Data for sheets that contain selenium: band gap, layer spacing and interlayer binding energy

For 6 sheets that contain selenium, the band gap, layer spacing and interlayer binding energy were calculated with LDA, using SIESTA 5.4.2. The values are given in the table below.

| crystal | form | band gap (eV) | layer spacing (Å) | binding energy of the two layers (J/m²) |
|---|---|---|---|---|
| ZnSnSe2 | parallel, Se over a hollow | 0.42 | 7.7472 | 0.2587 |
| MoSeS | turned 180°, S over Mo | 0.89 | 6.1723 | 0.3274 |
| Ga2TeSe | parallel, Te over Ga | 0.87 | 8.0502 | 0.1831 |
| Cr2TeSe2 | turned 180°, Te over Cr | 0.00 | 9.0171 | 0.3420 |
| MoSe2 | turned 180°, Se over Mo | 1.16 | 6.4214 | 0.2849 |
| Bi2TeSe2 | parallel, Se over Se | 0.78 | 10.6906 | 0.1283 |

In this set, the band gap is largest for MoSe2 and smallest for Cr2TeSe2, with values of 1.16 eV and 0.00 eV. For most entries, a larger band gap is accompanied by a smaller layer spacing. An exception is found in Ga2TeSe and ZnSnSe2: Ga2TeSe has the larger band gap of the two (0.87 eV against 0.42 eV), yet its layer spacing is larger than that of ZnSnSe2 (8.0502 Å against 7.7472 Å).